Ran 8 crystals with the rock-salt structure that contain nitrogen in VASP 6.6.1 with HSE06. The table lists the resulting band gaps. Structures were relaxed beforehand with a different method, PBEsol. Mean atomic mass here is a formula value, not an output of the runs.

| crystal | mean atomic mass (u) | band gap (eV) |
|---|---|---|
| NbN | 53 | 0.0 |
| ZrN | 53 | 0.0 |
| GaN | 42 | 1.9 |
| CrN | 33 | 0.0 |
| VN | 32 | 0.0 |
| ScN | 29 | 0.9 |
| AlN | 20 | 6.0 |
| BN | 12 | 2.3 |

Group trend for band gap: BN 2.3 eV, AlN 6.0 eV, GaN 1.9 eV. Not monotonic. Band gap and mean atomic mass tend to move in opposite directions here. There are exceptions. GaN is an exception with respect to VN. Its band gap is larger (1.9 eV against 0.0 eV), but its mean atomic mass is higher (42 u against 32 u).